Calculated band gap, effective hole mass and effective electron mass for crystals of space group R3

Below you'll find 12 crystals of space group R3 with their band gap, effective hole mass and effective electron mass. These are calculated values. The method was PBE, run in GPAW. I took structures that had already been relaxed with PBEsol. The mean atomic mass was not calculated. It is read off from the formula of each crystal. The band gaps here are from PBE. Those are usually smaller than what is measured.

```
crystal,band gap (eV),mean atomic mass (u),hole mass (mₑ),electron mass (mₑ)
ScAlGa2Se6,0.80,68.5,1.02,0.095
AlGa3S6,1.13,42.9,0.58,0.116
ZnCdSn2O6,1.31,51.1,2.59,0.183
Al2GaInS6,1.69,43.1,0.65,0.157
MnIn2CdCl6,1.82,61.0,1.36,1.444
MgCdGeSnO6,2.00,42.4,2.37,0.234
SiGeSn2O6,2.03,43.4,0.49,0.880
MgZnSn2O6,2.04,42.3,2.05,0.245
Zn2SiSnO6,2.41,37.4,2.13,0.258
MgCdGe2O6,2.48,37.8,2.21,0.255
MgZnGe2O6,3.02,33.1,2.25,0.283
MgZnSi2O6,4.64,24.2,2.23,0.387
```

The effective electron mass ranges from 0.095 mₑ for ScAlGa2Se6 to 1.444 mₑ for MnIn2CdCl6. Crystals with a larger effective electron mass mostly have a larger band gap as well. It is a tendency, not a strict rule. MnIn2CdCl6 is one case that doesn't fit. Its effective electron mass of 1.444 mₑ is larger than the 0.255 mₑ of MgCdGe2O6. Its band gap of 1.82 eV is smaller than the 2.48 eV of MgCdGe2O6.